**Table of substitution energy and distance to the site's neighbours for point defects in crystals that contain tin**

The following table covers 7 point defects in crystals that contain tin and gives their substitution energy and distance to the site's neighbours as calculated with MACE-MPA-0+D3(BJ) in MACE 0.3.16.

| crystal | crystal structure | defect | substitution energy (eV) | mean distance to neighbours (Å) |
|---|---|---|---|---|
| TiNiSn | I-4m2 | Ir-doped, +0.75% biaxial strain in the (001) plane, cell of 24 atoms | -0.1 | 2.6477 |
| SnSb2Te4 | – | Al-doped, sheet, cell of 28 atoms | 0.1 | 2.8925 |
| TiSnSe4 | P3m1 | V-doped, cell of 24 atoms | 1.5 | 2.5623 |
| HfSnSe4 | P-3m1 | Cl-doped, cell of 24 atoms | -0.7 | 2.6773 |
| ZnIn2SnAs4 | I-42m | Cd-doped, cell of 32 atoms | 0.3 | 2.6368 |
| SnC | zinc blende | Bi-doped, cell of 32 atoms | 1.7 | 2.3175 |
| SnS2 | CdI2 type | Pt-doped, cell of 27 atoms | 0.3 | 2.4100 |

- Bi-doped SnC tops the table in substitution energy with 1.7 eV. Cl-doped HfSnSe4 sits at the bottom with -0.7 eV.
- A larger distance to the site's neighbours usually goes with a lower substitution energy in this set.
- The trend fails for Al-doped SnSb2Te4 against Ir-doped TiNiSn: Al-doped SnSb2Te4 leads in distance to the site's neighbours (2.8925 Å against 2.6477 Å), but its substitution energy is higher (0.1 eV against -0.1 eV).

Each defect is neutral, and its energy counts atoms as exchanged with the pure elements.